## Calculated distance to the site's neighbours and change in volume per atom of point defects in crystals that contain germanium

The following table gives calculated values of the distance to the site's neighbours and change in volume per atom for 14 point defects in crystals that contain germanium. All calculations were carried out with PBE in GPAW.

<table>
<tr><th>crystal</th><th>crystal structure</th><th>defect</th><th>mean distance to neighbours (Å)</th><th>change in volume (%)</th></tr>
<tr><td>Ca2CdGe</td><td>Fmmm</td><td>6.25% Hf</td><td>3.361</td><td>-2.092</td></tr>
<tr><td>Si3Ge4Sn</td><td>P3m1</td><td>Bi-doped, cell of 32 atoms</td><td>2.721</td><td>0.942</td></tr>
<tr><td>SiGe2Sn3</td><td>P3m1</td><td>12.5% P</td><td>2.662</td><td>0.287</td></tr>
<tr><td>Si5Ge6Pb</td><td>P3m1</td><td>Sb-doped, cell of 36 atoms</td><td>2.630</td><td>1.468</td></tr>
<tr><td>Ca2ZnGe3H2</td><td>Pm</td><td>Sr-doped, cell of 32 atoms</td><td>2.538</td><td>1.302</td></tr>
<tr><td>Ge5Sn3</td><td>P3m1</td><td>5% P</td><td>2.532</td><td>-0.167</td></tr>
<tr><td>Si3Ge</td><td>R3m</td><td>25% As, +4.5% biaxial strain in the (0001) plane</td><td>2.520</td><td>-0.993</td></tr>
<tr><td>Ge</td><td>diamond</td><td>1.85% P</td><td>2.474</td><td>0.322</td></tr>
<tr><td>SiGe3</td><td>Cm</td><td>Ga-doped, cell of 32 atoms</td><td>2.448</td><td>0.022</td></tr>
<tr><td>Si3Ge5Sn2</td><td>R3m</td><td>B-doped, cell of 30 atoms</td><td>2.193</td><td>-3.172</td></tr>
<tr><td>SiGe5N8</td><td>I-4</td><td>10% Bi</td><td>2.167</td><td>4.846</td></tr>
<tr><td>Si5GeN8</td><td>Pm</td><td>Bi-doped, cell of 42 atoms</td><td>2.132</td><td>3.777</td></tr>
<tr><td>SiGe3O8</td><td>P2/m</td><td>6.25% F</td><td>2.052</td><td>3.844</td></tr>
<tr><td>Si5Ge3C2</td><td>C2</td><td>P-doped, cell of 30 atoms</td><td>1.899</td><td>-1.506</td></tr>
</table>

Among the crystals of the table, SiGe5N8 with 10% Bi had the largest change in volume per atom, at 4.846 %, and B-doped Si3Ge5Sn2 the smallest, at -3.172 %. Across these crystals, the change in volume per atom did not follow the distance to the site's neighbours in any recognisable way.